The table lists the Debye temperature, volume per atom and elastic constant C44 of 6 crystals of space group R3m, calculated with HSE06 in the unnamed code.

```
crystal  elastic Debye temperature (K)  volume per atom (Å³)  C44 (GPa)
Ti7NbC4                         542.34                 13.28         67
Ti7TaC4                         501.36                 13.26         67
ZnSe                            275.03                 23.17         25
ZnTe                            224.99                 29.03         20
MgTe                            194.80                 33.76         12
CdTe                            163.59                 35.36         12
```

In general, the volume per atom was smaller where the elastic constant C44 was higher. Averaged over the 3 crystals that contain tellurium, the volume per atom was 32.72 Å³, against 16.57 Å³ for the rest.